# Computed band gap and formation energy across crystals of space group I4mm that contain oxygen

We report the band gap and formation energy of 10 crystals of space group I4mm that contain oxygen. The values were obtained from PBEsol calculations in Quantum ESPRESSO. Unlike the other columns, the mean atomic mass was not calculated but taken from the formula.

```
crystal    mean atomic mass (u)  band gap (eV)  formation energy (eV/atom)
SrLaScO4                     48           3.30                     -3.3461
CaLaAlO4                     39           3.02                     -3.2869
SrLaAlO4                     45           3.04                     -3.2623
BaLaAlO4                     52           2.69                     -3.1517
Sr3HfGeO7                    52           2.75                     -2.8950
Ba3TaRhO7                    67           0.00                     -2.5296
HfMoO5                       51           0.95                     -2.4848
ZrNbPb2O6                    69           0.00                     -2.2851
VWO5                         45           0.00                     -2.1286
K3NaBr2O                     45           1.06                     -1.4924
```

- The band gap mostly decreases as the formation energy increases, so a higher formation energy usually means a smaller band gap.
- The tendency does not hold for K3NaBr2O and Ba3TaRhO7. Although K3NaBr2O has a higher formation energy, -1.4924 eV/atom compared with -2.5296 eV/atom, its band gap of 1.06 eV is larger than the 0.00 eV of Ba3TaRhO7.
- Along CaLaAlO4 3.02 eV, SrLaAlO4 3.04 eV, BaLaAlO4 2.69 eV, where only one element changes down a group, the band gap goes up at some steps and down at others.
- The 4 crystals that contain lanthanum have a mean band gap of 3.01 eV, compared with 0.79 eV for the others.

PBEsol usually gives band gaps that are smaller than those measured.